### Computed minimum direct gap and effective electron mass for crystals that contain oxygen

We calculated the minimum direct gap and effective electron mass of 17 crystals that contain oxygen with PBEsol, using Quantum ESPRESSO 7.5, and collected the results in this table.

| crystal | minimum direct gap (eV) | electron mass (mₑ) |
|---|---|---|
| Mg2GeSe2O2 (Cm) | 0.703 | 0.274 |
| ScIn2Cu3O6 (P-3m1) | 0.936 | 0.523 |
| Na6S5O (P3) | 1.181 | 0.394 |
| MgZn6O7 (C2/m) | 1.214 | 0.206 |
| Ba2HgO3 (C2/c) | 1.279 | 0.477 |
| NaBiO3 (R-3) | 1.351 | 0.355 |
| TaPb2BiO6 (Amm2) | 1.786 | 0.522 |
| KLiI2O8 (R-3m) | 2.095 | 0.549 |
| V2Te2O9 (Fdd2) | 2.126 | 8.519 |
| Ta3VO10 (P-4) | 2.255 | 0.647 |
| LaScAl2O6 (P4/mmm) | 2.503 | 0.742 |
| Li4TeSeO8 (Amm2) | 2.602 | 0.698 |
| LiLaTi2O6 (Amm2) | 2.682 | 1.049 |
| LiNbO3 (Pna2_1) | 3.146 | 0.792 |
| LaSb5O12 (R-3m) | 3.341 | 1.281 |
| Zr4HfO10 (I4/m) | 3.673 | 0.795 |
| Ca2Cl2O (Cmmm) | 3.866 | 0.866 |

The effective electron mass ranges from 0.206 mₑ for MgZn6O7 up to 8.519 mₑ for V2Te2O9. On the whole, a larger minimum direct gap goes along with a larger effective electron mass in this table. Compare LiNbO3 with V2Te2O9. Although the minimum direct gap of LiNbO3 is larger (3.146 eV against 2.126 eV), its effective electron mass is smaller, at 0.792 mₑ against 8.519 mₑ. KLiI2O8 and V2Te2O9 have nearly the same minimum direct gap (2.095 eV and 2.126 eV), but clearly different values of effective electron mass: 0.549 mₑ and 8.519 mₑ.